Calculated shear modulus, volume per atom, formation energy and bulk modulus for crystals of space group Amm2 that contain palladium

We calculated the shear modulus, volume per atom, formation energy and bulk modulus for 11 crystals of space group Amm2 that contain palladium, using PET-OMat-S in UPET, and collected the results in the table that follows.

| crystal | shear modulus (GPa) | volume per atom (Å³) | formation energy (eV/atom) | bulk modulus (GPa) |
|---|---|---|---|---|
| ZrTiPdSi3 | 54.25 | 16.04 | -0.55 | 124.63 |
| CuAuPd4Sn2 | 22.82 | 16.61 | -0.36 | 132.65 |
| MnFeCo3Pd3 | 63.38 | 13.18 | -0.01 | 139.26 |
| Fe2CoNiPd2 | 73.57 | 12.80 | -0.03 | 155.05 |
| MnFe2Ni2Pd3 | 61.34 | 13.39 | -0.06 | 156.70 |
| Zr2VPd3Si3 | 70.04 | 15.82 | -0.80 | 158.33 |
| Co9Pd | 85.27 | 11.32 | 0.02 | 158.50 |
| Ti2TaNi2PdGe3 | 67.85 | 14.75 | -0.55 | 162.32 |
| Pd5PtSi3 | 53.52 | 14.53 | -0.70 | 177.73 |
| Co2Pd4Si3 | 62.16 | 13.30 | -0.56 | 177.93 |
| PdPt5SiGe2 | 40.78 | 15.47 | -0.50 | 178.42 |

If you sort by shear modulus, the volumes per atom tend to drop as you go, so a higher shear modulus mostly goes with a smaller volume per atom. The tendency does not hold for every pair. Zr2VPd3Si3 has the higher shear modulus (70.04 GPa against 61.34 GPa for MnFe2Ni2Pd3), yet its volume per atom of 15.82 Å³ is larger than that of MnFe2Ni2Pd3, at 13.39 Å³. Averaged over the 4 crystals that contain cobalt, the shear modulus is 71.09 GPa. For the remaining ones it is 52.94 GPa.

Whether all of these crystals can be made is not something this kind of calculation shows, and some of them exist only on paper.